For 9 crystals that contain oxygen, the band gap, formation energy, density and volume per atom below were calculated with rev-vdW-DF2 in VASP 6.6.1.

```
crystal,band gap (eV),formation energy (eV/atom),density (g/cm³),volume per atom (Å³)
HfMnBr2O2 (Pmm2),1.67,-2.2035,5.80,20.29
PbO (Cmce),1.69,-1.2216,9.71,19.08
ZnPbO2 (Pmma),0.83,-1.1912,6.93,18.25
Sb2O3 (Pmmn),1.21,-1.3020,5.70,16.98
In2Ge4O11 (P-1),0.86,-1.5876,4.22,16.11
HfZnGe2O5 (P3m1),0.18,-1.8905,5.75,15.06
Ca3Cu2Cl2O4 (I4/mmm),0.00,-2.1791,4.04,14.29
ReWO6 (Amm2),0.00,-1.8785,7.69,12.57
Mn2P2CO2 (C2/m),0.00,-0.4204,4.08,12.55
```

The formation energy ranges from -2.2035 eV/atom for HfMnBr2O2 to -0.4204 eV/atom for Mn2P2CO2. Volume per atom and formation energy show no clear relation in this table. The formation energy of ReWO6 is -1.8785 eV/atom, that of Mn2P2CO2 -0.4204 eV/atom, although their volume per atom is nearly the same (12.57 Å³ against 12.55 Å³).

That a crystal appears here does not mean it can be made. Some exist only on paper, and these calculations do not decide the question.